Using UPET at the PET-OMat-S level, we calculated the maximum shift of a host atom and defect formation energy of 9 germanium vacancies in crystals that contain carbon. The table summarizes the results.

| crystal | crystal structure | defect | max. shift of a host atom (Å) | defect formation energy (eV) |
|---|---|---|---|---|
| GeC | – | Ge vacancy, sheet, cell of 31 atoms | 0.040 | 9.355 |
| GeC3 | P-4m2 | Ge vacancy, cell of 31 atoms | 0.388 | 5.120 |
| Ge2PbC3 | P3m1 | Ge vacancy (site 2 of 2), cell of 23 atoms | 0.328 | 3.917 |
| SnGeSiC | P3m1 | Ge vacancy, cell of 35 atoms | 0.392 | 1.903 |
| Ta4GeC3 | P-43m | Ge vacancy, cell of 63 atoms | 0.301 | 1.560 |
| Si7Ge2C5 | Cm | Ge vacancy (site 1 of 2), cell of 27 atoms | 0.381 | 0.912 |
| Si2GeSnC2 | P3m1 | Ge vacancy (site 1 of 2), cell of 47 atoms | 0.494 | -0.110 |
| Si3GeC2 | P3m1 | Ge vacancy, cell of 23 atoms | 2.254 | -0.387 |
| Si3Ge3C2 | P3m1 | Ge vacancy (next to 1 C), cell of 31 atoms | 0.456 | -0.793 |

Among these crystals, the defect formation energy of the Ge vacancy in GeC is highest, at 9.355 eV. That of the Ge vacancy in Si3Ge3C2 is lowest, at -0.793 eV. Crystals with a higher defect formation energy tend to have a smaller maximum shift of a host atom.

The trend does not hold for the Ge vacancy in GeC3 and the Ge vacancy in Ta4GeC3. Although the defect formation energy of the Ge vacancy in GeC3 is higher (5.120 eV versus 1.560 eV), its maximum shift of a host atom, 0.388 Å, is larger than that of the Ge vacancy in Ta4GeC3, 0.301 Å. Another counterexample involves the Ge vacancy in SnGeSiC and the Ge vacancy in Si7Ge2C5. Although the Ge vacancy in SnGeSiC has the higher defect formation energy of the two (1.903 eV against 0.912 eV), its maximum shift of a host atom of 0.392 Å is larger than the value of 0.381 Å for the Ge vacancy in Si7Ge2C5. The 5 crystals that contain silicon have a mean defect formation energy of 0.305 eV, the others one of 4.988 eV.

The defects considered carry no charge. Their energies are given for atoms exchanged with the pure elements.